# Crystals of space group R-3 compared by mean nearest-neighbour distance, elastic constant C12 and elastic constant C33

Using the unnamed code with PBE, we obtained the mean nearest-neighbour distance, elastic constant C12 and elastic constant C33 of 15 crystals of space group R-3, listed in the table below.

```
crystal    mean nearest-neighbour distance (Å)  C12 (GPa)  C33 (GPa)
ZnPtF6                                  1.9778        5.2         78
PdPtF6                                  2.0109       13.7         67
TlSbO3                                  2.1373       46.5          2
Li2TaNbO6                               1.9986       49.0        275
Li2NbVO6                                1.9222       56.4        277
GaInSe3                                 2.6191       56.6         92
GaInS3                                  2.4720       68.9        122
NaTaO3                                  2.0213       99.0         92
La2FeBiO6                               2.1557      100.0        144
MnCoO3                                  1.8983      122.8        276
MgTiO3                                  1.9108      131.2        255
Ga2O3                                   1.9383      138.1        236
GaInO3                                  2.0100      144.0        256
HfFeO3                                  2.0608      144.7        192
TiMnO3                                  1.9341      145.8        217
```

No crystal in the table exceeds the mean nearest-neighbour distance of GaInSe3, and none falls below that of MnCoO3. The table shows a tendency for the mean nearest-neighbour distance to drop as the elastic constant C33 rises.

An exception appears between HfFeO3 (elastic constant C33 192 GPa, mean nearest-neighbour distance 2.0608 Å) and ZnPtF6 (elastic constant C33 78 GPa, mean nearest-neighbour distance 1.9778 Å). The elastic constant C33 is higher for HfFeO3, but its mean nearest-neighbour distance is larger. The comparison of GaInS3 with PdPtF6 gives one more exception. With 122 GPa, the elastic constant C33 of GaInS3 is higher than the 67 GPa of PdPtF6, but the mean nearest-neighbour distance of GaInS3 is larger, 2.4720 Å against 2.0109 Å.